For 12 crystals of three elements we calculated the minimum direct gaps with v2-sregTM, using VASP 6.6.1. The results are collected in the table below. The geometries were taken from earlier relaxations performed with HSE06. Mean atomic masses were computed from the chemical formulae and do not depend on the calculations.

```
crystal	minimum direct gap (eV)	mean atomic mass (u)
CaCu2Te2 (P-3m1)	1.4	84.5
CaCu2Se2 (P-3m1)	0.9	65.0
Ga2In3P5 (I-4m2)	1.2	63.9
SrW2O6 (C2/m)	1.6	61.3
MgSiAs2 (I-42d)	1.3	50.6
BaMoO4 (I4_1/a)	4.4	49.5
AlWO4 (C2/m)	1.3	45.8
CaSn2O5 (C2/c)	1.9	44.7
V2Zn2O7 (C2/m)	2.8	31.3
ZrSiO4 (F-43m)	4.9	30.6
ZnSiN2 (Pna2_1)	3.8	30.4
CaSi2O5 (C2/c)	5.4	22.0
```

At 5.4 eV, the minimum direct gap of CaSi2O5 is the largest in the set. The smallest value, 0.9 eV, belongs to CaCu2Se2. Crystals with a higher mean atomic mass generally have a smaller minimum direct gap.

SrW2O6 and AlWO4 depart from this pattern: with 61.3 u against 45.8 u, SrW2O6 has the higher mean atomic mass, yet its minimum direct gap of 1.6 eV is larger than the 1.3 eV found for AlWO4. Of the crystals in the table, 4 contain silicon. Their mean minimum direct gap is 3.9 eV, whereas the remaining crystals average 1.9 eV.